Table of maximum shift of a host atom and density of states near the Fermi level for point defects in crystals that contain phosphorus

Calculations with r2SCAN in the unnamed plane-wave code were carried out for 8 point defects in crystals that contain phosphorus, and the resulting maximum shift of a host atom and density of states near the Fermi level are collected below.

```json
[
  {"crystal": "Ti5Ni4P4", "crystal structure": "I4/m", "defect": "Ti vacancy (11-fold site), cell of 25 atoms", "max. shift of a host atom (Å)": 0.054, "DOS within 0.4 eV of the Fermi level (states/eV per atom)": 0.672},
  {"crystal": "TaNb7As2P6", "crystal structure": "Cm", "defect": "P vacancy (site 1 of 6), cell of 31 atoms", "max. shift of a host atom (Å)": 0.058, "DOS within 0.4 eV of the Fermi level (states/eV per atom)": 0.330},
  {"crystal": "NbPS", "crystal structure": "Immm", "defect": "Li interstitial, cell of 31 atoms", "max. shift of a host atom (Å)": 0.210, "DOS within 0.4 eV of the Fermi level (states/eV per atom)": 0.441},
  {"crystal": "ScAl2GaP4", "crystal structure": "P4/mmm", "defect": "P vacancy (next to 4 Al, 1 Ga and 1 Sc), +3% biaxial strain in the (001) plane, cell of 31 atoms", "max. shift of a host atom (Å)": 0.222, "DOS within 0.4 eV of the Fermi level (states/eV per atom)": 0.203},
  {"crystal": "TaNbP2", "crystal structure": "Imm2", "defect": "P interstitial, cell of 33 atoms", "max. shift of a host atom (Å)": 0.274, "DOS within 0.4 eV of the Fermi level (states/eV per atom)": 0.316},
  {"crystal": "InBP2", "crystal structure": "P3m1", "defect": "In-on-B antisite, cell of 36 atoms", "max. shift of a host atom (Å)": 0.450, "DOS within 0.4 eV of the Fermi level (states/eV per atom)": 0.073},
  {"crystal": "SrZrNi4P4", "crystal structure": "C2/m", "defect": "O interstitial, cell of 31 atoms", "max. shift of a host atom (Å)": 0.619, "DOS within 0.4 eV of the Fermi level (states/eV per atom)": 0.339},
  {"crystal": "Ga5AsP2N2", "crystal structure": "R3m", "defect": "H interstitial, cell of 41 atoms", "max. shift of a host atom (Å)": 0.732, "DOS within 0.4 eV of the Fermi level (states/eV per atom)": 0.071}
]
```

On the whole, the density of states near the Fermi level is lower where the maximum shift of a host atom is larger, although the tendency is not strict. The tendency does not hold for the O interstitial in SrZrNi4P4 compared with the P vacancy in ScAl2GaP4. With maximum shift of a host atom values of 0.619 Å and 0.222 Å, their densities of states near the Fermi level are 0.339 states/eV per atom and 0.203 states/eV per atom, so the density of states near the Fermi level of the O interstitial in SrZrNi4P4 is higher. For the Ti vacancy in Ti5Ni4P4, a density of states near the Fermi level of 0.672 states/eV per atom is obtained, the highest in the table. The lowest, 0.071 states/eV per atom, is obtained for the H interstitial in Ga5AsP2N2.